The table below lists mean nearest-neighbour distance and formation energy for 12 crystals of space group Pmm2, calculated with SevenNet-0 in SevenNet 0.13.0. The mean atomic mass in the table is not a result of the calculations. It follows directly from the chemical formula. It should be recorded that calculations of this type do not settle whether the crystals can be made, and some have not been made.

```
crystal    mean atomic mass (u)  mean nearest-neighbour distance (Å)  formation energy (eV/atom)
ZrHf2SiO8                    50                                1.997                      -2.996
BaTi2PbO6                    54                                2.027                      -2.749
SrCaTi2O6                    32                                2.028                      -3.161
Ca2LaTaO6                    50                                2.063                      -2.980
Sr2ZrTiO6                    41                                2.092                      -3.192
Sr2TaBiO6                    66                                2.105                      -2.480
TaWCN                        98                                2.213                      -0.307
VWSiN                        69                                2.215                      -0.364
In4SbN3                      78                                2.295                       0.194
Si4Ge3Sn                     56                                2.441                       0.021
Ta2Se5                      108                                2.491                      -0.442
TaNbAsP                      95                                2.560                      -0.736
```

A higher mean atomic mass mostly goes together with a larger mean nearest-neighbour distance in this table. One departure from this concerns BaTi2PbO6 and Sr2ZrTiO6. Although the mean atomic mass of BaTi2PbO6 is higher, at 54 u against 41 u, its mean nearest-neighbour distance is smaller, at 2.027 Å against 2.092 Å. Likewise, TaWCN has the higher mean atomic mass when compared with Si4Ge3Sn, with 98 u against 56 u. Its mean nearest-neighbour distance is nevertheless smaller: 2.213 Å for TaWCN and 2.441 Å for Si4Ge3Sn. The largest mean nearest-neighbour distance in the table is that of TaNbAsP, at 2.560 Å, and the smallest is that of ZrHf2SiO8, at 1.997 Å.